This table gives calculated values of band gaps for 11 crystals that contain potassium. The calculations were done with WC in FLEUR MaX-R8.1. These calculations start from crystal structures that had been relaxed with another method, namely PBEsol. The mean atomic mass is fixed by the formula alone, so it does not depend on the calculations.

| crystal | structure | mean atomic mass (u) | band gap (eV) |
|---|---|---|---|
| K3Sb | Fm-3m | 59.8 | 0.9 |
| KCdAs | P4/nmm | 75.5 | 0.2 |
| KMgBi | P4/nmm | 90.8 | 0.5 |
| KAgO | I4/mmm | 54.3 | 1.6 |
| KNdTe2 | R-3m | 109.6 | 0.0 |
| KZnAs | P-6m2 | 59.8 | 0.3 |
| KAu5 | P6/mmm | 170.7 | 0.0 |
| K2GaAgCl6 | Fm-3m | 46.8 | 0.6 |
| K4SrSe2I2 | P4/mmm | 72.9 | 1.8 |
| KInS2 | R-3m | 54.5 | 1.9 |
| KLiSe | P4/nmm | 41.7 | 2.6 |

There is a tendency here: the larger the band gap, the lower the mean atomic mass. It does not hold for every pair. Not every pair follows this. The mean atomic mass of K4SrSe2I2 (72.9 u) is higher than that of K2GaAgCl6 (46.8 u), even though K4SrSe2I2 has a larger band gap, 1.8 eV against 0.6 eV.